Table of Fermi velocity and lattice parameter a for crystals with the zinc-blende structure

We now look at 9 crystals with the zinc-blende structure. Their Fermi velocity and lattice parameter a, as given below, come from PBE calculations carried out in GPAW. The mean atomic mass follows from the formula and does not depend on the calculations.

```
crystal  mean Fermi velocity (×10⁵ m/s)  a (Å)  mean atomic mass (u)
SnPb                              7.682   6.84                162.95
GaGe                              7.219   5.82                 71.18
TaAs                              2.776   5.81                127.94
PdO                               2.844   4.89                 61.21
FeSi                              2.045   5.20                 41.97
CuF                               1.125   4.89                 41.27
GaSi                              7.263   5.70                 48.90
CuTe                              5.954   5.90                 95.57
FeN                               3.587   4.25                 34.93
```

- Crystals with a higher mean atomic mass mostly have a larger lattice parameter a as well, although this is a tendency rather than a strict rule.
- Compare PdO with FeSi. Although the mean atomic mass of PdO (61.21 u) is higher than that of FeSi (41.97 u), the lattice parameter a of PdO (4.89 Å) is smaller than that of FeSi (5.20 Å).
- For the lattice parameter a, the two extremes are SnPb, at 6.84 Å, and FeN, at 4.25 Å.